For 12 crystals of the Cu3Au type that contain iridium, Debye temperature, Poisson's ratio, formation energy and longitudinal speed of sound were computed at the PBEsol level with Quantum ESPRESSO, as listed below.

| crystal | elastic Debye temperature (K) | Poisson's ratio | formation energy (eV/atom) | longitudinal speed of sound (km/s) |
|---|---|---|---|---|
| Rh3Ir | 491.4 | 0.2504 | −0.01 | 6.157 |
| VIr3 | 488.7 | 0.2242 | −0.49 | 5.945 |
| NbIr3 | 460.4 | 0.2371 | −0.62 | 5.808 |
| RhIr3 | 457.8 | 0.2449 | −0.01 | 5.734 |
| TaIr3 | 437.6 | 0.2389 | −0.69 | 5.535 |
| NiIr3 | 414.2 | 0.2809 | 0.10 | 5.364 |
| ZrIr3 | 403.8 | 0.2647 | −0.74 | 5.340 |
| PtIr3 | 398.8 | 0.2756 | 0.09 | 5.242 |
| HfIr3 | 383.1 | 0.2674 | −0.79 | 5.069 |
| CuIr3 | 362.2 | 0.3195 | 0.23 | 5.032 |
| Cu3Ir | 327.0 | 0.3656 | 0.12 | 4.856 |
| Pt3Ir | 306.1 | 0.3431 | 0.08 | 4.592 |

Where the Poisson's ratio is higher, the formation energy is usually higher too. HfIr3 and VIr3 go against this: HfIr3 has the higher Poisson's ratio (0.2674 against 0.2242), yet its formation energy is lower, −0.79 eV/atom against −0.49 eV/atom.